Using UPET 0.3.1 with PET-OMat-S, the density and mean nearest-neighbour distance were calculated for 9 crystals that contain fluorine. The table below shows what came out. The mean atomic mass is given for reference. It follows from the formula and is not something the calculations produce.

| crystal | structure | mean atomic mass (u) | density (g/cm³) | mean nearest-neighbour distance (Å) |
|---|---|---|---|---|
| CsTlF3 | Fm-3m | 78.9 | 5.7 | 2.505 |
| Mn3PtF8 | P-42m | 42.7 | 5.6 | 2.201 |
| VCuI2F | P2/m | 77.5 | 5.1 | 2.473 |
| CsRbCd2F6 | Fm-3m | 55.7 | 5.0 | 2.454 |
| HfZnF6 | Fm-3m | 44.7 | 4.4 | 2.011 |
| Mg3CdF8 | Cmmm | 28.1 | 3.7 | 2.041 |
| Na4Cr2NiPdF14 | C2/m | 28.5 | 3.5 | 2.046 |
| MgF2 | P4_2/mnm | 20.8 | 3.0 | 2.014 |
| Na2MnF6 | Fm-3m | 23.9 | 3.0 | 2.040 |

In this table, a higher mean atomic mass mostly comes with a higher density. We should read this as a tendency, since not every pair of crystals follows it. We can see an exception when we compare CsRbCd2F6 with Mn3PtF8. CsRbCd2F6 has the higher mean atomic mass (55.7 u against 42.7 u), and yet its density of 5.0 g/cm³ is lower than the 5.6 g/cm³ of Mn3PtF8. The atoms of CsRbCd2F6 each take up 18.6 Å³, compared with 12.7 Å³ for Mn3PtF8. This is why CsRbCd2F6 is the less dense crystal even though its atoms are heavier. Density equals the mean atomic mass divided by the volume per atom, and here the larger volume wins.